Table of band gaps, crystals of space group C2/m that contain gallium

For 11 crystals of space group C2/m that contain gallium I calculated band gaps with LDA. The runs were done in FLEUR, and the results are in the table. The structures had been relaxed with r2SCAN beforehand. Mean atomic mass is fixed by composition and is listed for reference, not as a result.

| crystal | mean atomic mass (u) | band gap (eV) |
|---|---|---|
| YAl2GaN4 | 33.6 | 1.73 |
| AlGaCu2O4 | 36.0 | 1.44 |
| Y2Sc2GaN5 | 40.7 | 0.44 |
| Y6Sc4GaInN12 | 44.4 | 0.37 |
| GaInO3 | 46.5 | 1.37 |
| ScGaIn2N4 | 50.0 | 0.83 |
| HfZn3Al2Ga | 71.2 | 0.00 |
| HfZn3AlGa2 | 77.3 | 0.00 |
| AlGa2Sb3 | 88.6 | 0.00 |
| AlGaInTe3 | 99.1 | 0.00 |
| GaIn2Te3 | 113.7 | 0.00 |

There is an inverse tendency between mean atomic mass and band gap. Where the mean atomic mass is higher, the band gap is mostly smaller. Compare GaInO3 with Y2Sc2GaN5: mean atomic mass 46.5 u against 40.7 u, so GaInO3 has the higher mean atomic mass. Its band gap, 1.37 eV, is still larger than the 0.44 eV of Y2Sc2GaN5. ScGaIn2N4 and Y6Sc4GaInN12 are another exception: ScGaIn2N4 has the higher mean atomic mass (50.0 u against 44.4 u), yet its band gap is larger (0.83 eV against 0.37 eV).